For 12 crystals of three elements, we calculated the minimum direct gaps with B3LYP in PySCF, and the results are collected below. Before these calculations, all structures had been relaxed using r2SCAN. No calculation is needed for the mean atomic mass, which is fixed by the chemical formula.

```
crystal                    mean atomic mass (u)  minimum direct gap (eV)
Pb2SeS (R-3m)                               131                     1.47
CsSnI3 (cubic perovskite)                   126                     1.51
RbSnI3 (cubic perovskite)                   117                     1.48
KSnI3 (cubic perovskite)                    108                     1.46
KGeI3 (cubic perovskite)                     98                     1.27
InTlS2 (P6_3/mmc)                            96                     2.33
YTlS2 (P6_3/mmc)                             89                     3.63
TiCoSb (half-Heusler)                        76                     2.91
LiAlSn (half-Heusler)                        51                     2.11
CsClO3 (R3m)                                 43                     7.35
AlCuF4 (P-43m)                               28                     2.64
KClO3 (R3m)                                  25                     7.06
```

Crystals with a higher mean atomic mass mostly show a smaller minimum direct gap, with some exceptions. One exception is CsSnI3 against KGeI3: CsSnI3 has the higher mean atomic mass (126 u against 98 u), yet its minimum direct gap is larger, at 1.51 eV compared with 1.27 eV.

In this set, KGeI3 has the smallest minimum direct gap, at 1.27 eV, and CsClO3 the largest minimum direct gap, at 7.35 eV. Averaged over the 4 entries that contain iodine, the minimum direct gap comes to 1.43 eV, against 3.69 eV for the remaining crystals.